For 6 point defects in crystals that contain rubidium, the gap between filled and empty levels and change in volume per atom were calculated with LDA in VASP 6.6.1, and the table gathers the results.

| crystal | crystal structure | defect | gap between filled and empty levels (eV) | change in volume (%) |
|---|---|---|---|---|
| RbBr | P4/mmm | 6.25% Se, +1% biaxial strain in the (001) plane | 0.110 | -0.899 |
| RbKIBr | R3m | Te-doped, cell of 28 atoms | 0.000 | 1.485 |
| RbLiO | P6_3/mmc | Ni-doped, cell of 24 atoms | 0.000 | 0.699 |
| Rb3TaO8 | I-42m | N-doped, cell of 24 atoms | 1.045 | 0.957 |
| RbKCl2 | P4/mmm | Cu-doped, cell of 32 atoms | 2.692 | -1.082 |
| CsRb3Au4 | P4/mmm | 12.5% Cd | 0.000 | 3.094 |

In most rows, change in volume per atom and gap between filled and empty levels pull in opposite directions: a larger change in volume per atom usually comes with a smaller gap between filled and empty levels. The rule does not hold for every pair. N-doped Rb3TaO8 has a larger change in volume per atom than RbBr with 6.25% Se (0.957 % against -0.899 %), yet a larger gap between filled and empty levels (1.045 eV against 0.110 eV).